Calculated energy above the bulk and mean nearest-neighbour distance for sheets that contain selenium

We report the energy above the bulk and mean nearest-neighbour distance of 7 sheets that contain selenium. Each value was calculated with PET-MAD-S 1.6+D3(BJ), as implemented in UPET.

\begin{tabular}{lrrr}
\hline
crystal & form & energy above the bulk (J/m²) & mean nearest-neighbour distance (Å) \\
\hline
Hf2Se3S3 & 3 layers & 0.322 & 2.43 \\
Mo2TeSe2S & single layer & 0.400 & 2.49 \\
AlGa2In3Se3S3 & single layer & 0.321 & 2.48 \\
BiSb3Te4Se2 & 2 layers & 0.349 & 2.96 \\
InSe & 4 layers & 0.446 & 2.67 \\
Ga6TeSe3S2 & 3 layers & 0.298 & 2.43 \\
HfSeS & 3 layers & 0.355 & 2.58 \\
\hline
\end{tabular}

The energy above the bulk mostly increases together with the mean nearest-neighbour distance. Compared with Mo2TeSe2S, BiSb3Te4Se2 has a larger mean nearest-neighbour distance (2.96 Å against 2.49 Å) but a lower energy above the bulk (0.349 J/m² against 0.400 J/m²), contrary to the trend.